**Results for crystals of four elements: longitudinal speed of sound and density**

The table lists longitudinal speed of sound and density for 18 crystals of four elements. I calculated every value with SevenNet-0, running SevenNet.

```
crystal,structure,longitudinal speed of sound (km/s),density (g/cm³)
Sc4ZrHfO10,Amm2,7.1,4.571
HfTaNbN3,Amm2,6.3,12.052
Ag4GeCS6,Cm,2.0,4.063
TiNi2MoSi2,Pmc2_1,6.1,6.762
MnFe2CoB2,Cm,6.3,7.697
ScGeSbTe4,Cmme,3.4,5.754
CaCdSn2O6,R3,5.7,5.873
CoPdPt6Si8,Pm,4.3,10.879
SnPbB2O6,R-3,5.1,5.902
Cs2NiPd2Se4,Fmmm,2.1,5.331
CoNi2RuSi8,R3m,5.9,5.079
SiSn2PbO8,P2,6.0,7.155
Al3SbAsP,Cm,5.5,3.521
AlGaTlSb3,Imm2,3.3,5.569
GeSn3TeS7,R3m,3.6,4.404
Mg2ZnCdO4,R-3m,6.4,5.592
AlIn2SbAs2,Imm2,3.7,4.933
Li3Al2GaO6,C2/m,7.6,3.873
```

The highest density belongs to HfTaNbN3 (12.052 g/cm³), while Al3SbAsP has the lowest (3.521 g/cm³). As far as this table goes, knowing the density tells you little about the longitudinal speed of sound. For AlGaTlSb3 and Mg2ZnCdO4, a similar density (5.569 g/cm³, 5.592 g/cm³) goes with a clearly different longitudinal speed of sound (3.3 km/s, 6.4 km/s).